## Table of band gap and ionisation energy for films with (010) faces

The table lists the band gap and ionisation energy of 10 films with (010) faces, calculated with PBEsol in the unnamed code.

```json
[
  {"crystal": "NbVO5(010)", "crystal structure": "Cm", "film": "7.4 Å", "band gap (eV)": 1.917, "ionisation energy (eV)": 6.96},
  {"crystal": "BaZnF4(010)", "crystal structure": "Cmc2_1", "film": "14.6 Å", "band gap (eV)": 4.643, "ionisation energy (eV)": 7.27},
  {"crystal": "Ga5InP6(010)", "crystal structure": "Cm", "film": "17.5 Å", "band gap (eV)": 0.928, "ionisation energy (eV)": 5.30},
  {"crystal": "Y2ScInN4(010)", "crystal structure": "C2/m", "film": "6.7 Å", "band gap (eV)": 0.880, "ionisation energy (eV)": 3.74},
  {"crystal": "ScAlN2(010)", "crystal structure": "Pna2_1", "film": "13.7 Å", "band gap (eV)": 2.377, "ionisation energy (eV)": 4.42},
  {"crystal": "Ag2SiTe3(010)", "crystal structure": "Cmc2_1", "film": "7.6 Å", "band gap (eV)": 0.839, "ionisation energy (eV)": 5.00},
  {"crystal": "AlGa2In3As3P3(010)", "crystal structure": "Cm", "film": "6.1 Å", "band gap (eV)": 0.418, "ionisation energy (eV)": 5.26},
  {"crystal": "YScN2(010)", "crystal structure": "C2/m", "film": "5.0 Å", "band gap (eV)": 0.234, "ionisation energy (eV)": 3.13},
  {"crystal": "GeTe2O6(010)", "crystal structure": "P2_1/c", "film": "6.9 Å", "band gap (eV)": 2.630, "ionisation energy (eV)": 6.66},
  {"crystal": "ZnCdHg4Se6(010)", "crystal structure": "Cm", "film": "6.4 Å", "band gap (eV)": 0.990, "ionisation energy (eV)": 5.45}
]
```

The ionisation energy ranged from 3.13 eV for YScN2(010) to 7.27 eV for BaZnF4(010). On the whole, the band gap rose with the ionisation energy, though not in every case.

This did not hold for Ga5InP6(010) and ScAlN2(010). Ga5InP6(010) had a higher ionisation energy (5.30 eV, against 4.42 eV for ScAlN2(010)), and yet its band gap was smaller: 0.928 eV against 2.377 eV. The tendency also failed for AlGa2In3As3P3(010) and Y2ScInN4(010). Here AlGa2In3As3P3(010) was the crystal with the higher ionisation energy, 5.26 eV compared with 3.74 eV, and still its band gap was smaller than that of Y2ScInN4(010): 0.418 eV against 0.880 eV. Across the table, the 3 crystals that contain nitrogen had a mean ionisation energy of 3.76 eV, and the others one of 5.99 eV.